The table below covers 7 crystals of space group Pa-3 that contain tellurium. The lattice parameter a and density in it were calculated with rVV10, using the unnamed code. The mean atomic mass is set by the formula alone, and the calculations don't enter into it.

| crystal | a (Å) | density (g/cm³) | mean atomic mass (u) |
|---|---|---|---|
| ReTe2 | 6.645 | 9.993 | 147.14 |
| WTe2 | 6.770 | 9.398 | 146.35 |
| PdTe2 | 6.770 | 7.741 | 120.54 |
| MoTe2 | 6.840 | 7.289 | 117.05 |
| VTe2 | 6.816 | 6.421 | 102.05 |
| ZrTe2 | 7.212 | 6.135 | 115.47 |
| Te2C | 7.472 | 4.255 | 89.07 |

For lattice parameter a, the two ends are Te2C at 7.472 Å and ReTe2 at 6.645 Å. A crystal with a higher density here usually has a smaller lattice parameter a, though it isn't a strict rule. Not every crystal fits, though. MoTe2 has a density of 7.289 g/cm³ against 6.421 g/cm³ for VTe2, but its lattice parameter a, at 6.840 Å, is larger than the 6.816 Å of VTe2.